Calculated volume per atom and basal-plane product of resistivity and mean free path for crystals of three elements

This table covers 17 crystals of three elements. It shows volume per atom and basal-plane product of resistivity and mean free path. These were computed with PBEsol, using the unnamed code.

```
crystal,structure,volume per atom (Å³),basal-plane product of resistivity and mean free path (×10⁻¹⁶ Ω m²)
TiGa2Ag,P3m1,16.55,11.26
AlGaNi2,P4/mmm,11.78,7.09
NbPtRu2,P4/mmm,14.53,7.33
TiMoSi,P3m1,15.53,12.85
TaRu3Si2,P4/mmm,13.32,6.84
CaRh2P2,I4/mmm,15.28,28.41
In3PN2,P3m1,18.42,53.88
TiIr2W,P4/mmm,14.69,6.89
In2Cu3Ag,P3m1,16.16,8.46
HfNbSi,P3m1,18.51,10.47
MgAuSn,P6_3mc,21.95,12.64
Zr2TiN3,I4/mmm,11.09,6.54
Hf2PC,R3m,18.91,19.24
WMoGe,P3m1,15.40,10.76
InAg2Au,P-6m2,18.18,10.77
CaSn2Sb2,P-3m1,30.90,18.20
Ti2CuRh,P4/mmm,14.18,7.86
```

In3PN2 has the largest basal-plane product of resistivity and mean free path, at 53.88 ×10⁻¹⁶ Ω m². Zr2TiN3 has the smallest, at 6.54 ×10⁻¹⁶ Ω m². There is a tendency here. A larger volume per atom mostly means a larger basal-plane product of resistivity and mean free path. Compare HfNbSi with CaRh2P2. HfNbSi has the larger volume per atom: 18.51 Å³ against 15.28 Å³. Its basal-plane product of resistivity and mean free path is smaller, though: 10.47 ×10⁻¹⁶ Ω m² against 28.41 ×10⁻¹⁶ Ω m².